Density of states near the Fermi level, formation energy and mean nearest-neighbour distance for a set of crystals of space group R-3m

Listed here are 18 crystals of space group R-3m together with their density of states near the Fermi level, formation energy and mean nearest-neighbour distance. The calculations used r2SCAN as implemented in VASP. Unlike the other columns, the mean atomic mass needs no calculation beyond the formula.

\begin{tabular}{lrrrr}
\hline
crystal & DOS within 0.2 eV of the Fermi level (states/eV per atom) & mean atomic mass (u) & formation energy (eV/atom) & mean nearest-neighbour distance (Å) \\
\hline
TiMo & 1.14 & 71.91 & 0.201 & 2.6793 \\
In2TeN & 0.33 & 92.81 & 0.198 & 2.6298 \\
Cu2AgSn & 0.22 & 88.42 & 0.141 & 2.6686 \\
Sb2Se3 & 0.19 & 96.09 & 0.123 & 2.8581 \\
GaInSb2 & 0.57 & 107.02 & 0.015 & 2.9189 \\
AlAg4 & 0.27 & 91.69 & -0.014 & 2.8220 \\
Cu6Pt & 0.31 & 82.34 & -0.028 & 2.5284 \\
GaInP2 & 0.51 & 61.62 & -0.039 & 2.6176 \\
Al3Ni2 & 0.59 & 39.67 & -0.111 & 2.4753 \\
NiPdSi4 & 0.31 & 46.24 & -0.219 & 2.3651 \\
BeSnSe2 & 0.13 & 71.42 & -0.264 & 2.6534 \\
HfTaSi2 & 0.51 & 103.90 & -0.335 & 2.5968 \\
LiBi & 0.34 & 107.96 & -0.373 & 3.0563 \\
Al3Ir & 0.37 & 68.29 & -0.381 & 2.6227 \\
NbB2 & 0.12 & 38.18 & -0.685 & 1.9616 \\
TaNb3C4 & 0.35 & 63.46 & -0.711 & 2.2337 \\
MnPtO2 & 0.45 & 70.50 & -1.414 & 2.0006 \\
ZrVN2 & 0.49 & 42.55 & -1.519 & 2.1590 \\
\hline
\end{tabular}

Crystals with a larger mean nearest-neighbour distance mostly have a higher mean atomic mass as well. The trend does not hold for TiMo and HfTaSi2. Although the mean nearest-neighbour distance of TiMo is larger (2.6793 Å versus 2.5968 Å), its mean atomic mass is lower (71.91 u versus 103.90 u). LiBi and NbB2 mark the two ends of the range in mean nearest-neighbour distance, with 3.0563 Å and 1.9616 Å.